Calculated formation energy, mean nearest-neighbour distance and density of crystals of space group R3m that contain copper

For 10 crystals of space group R3m that contain copper, the table gives the formation energy, mean nearest-neighbour distance and density. These are calculated values, obtained with PBE in GPAW 26.7.0.

```
crystal	formation energy (eV/atom)	mean nearest-neighbour distance (Å)	density (g/cm³)
AlCuAg	-0.04	2.63	7.2
YTaCu8Ag2	-0.07	2.59	9.5
CuSbSe2	-0.02	2.54	5.3
AlNiCuIr	-0.20	2.48	11.1
LaCuNCl	-1.10	2.06	4.4
In2Cu	0.12	2.76	7.5
CuInS2	-0.42	2.39	5.0
AlCuO2	-1.59	1.84	4.4
Cu3TeS3Cl	-0.24	2.34	4.5
InCuSeS	-0.42	2.44	5.1
```

Of all the crystals listed, In2Cu has the highest formation energy (0.12 eV/atom) and AlCuO2 the lowest (−1.59 eV/atom). On the whole, a larger mean nearest-neighbour distance goes with a higher formation energy, but not in every case. The trend does not hold for InCuSeS and Cu3TeS3Cl. With 2.44 Å against 2.34 Å, InCuSeS has the larger mean nearest-neighbour distance, and still its formation energy, at −0.42 eV/atom, is lower than that of Cu3TeS3Cl, at −0.24 eV/atom. With PBE, expect volumes slightly above the measured values and therefore densities slightly below them.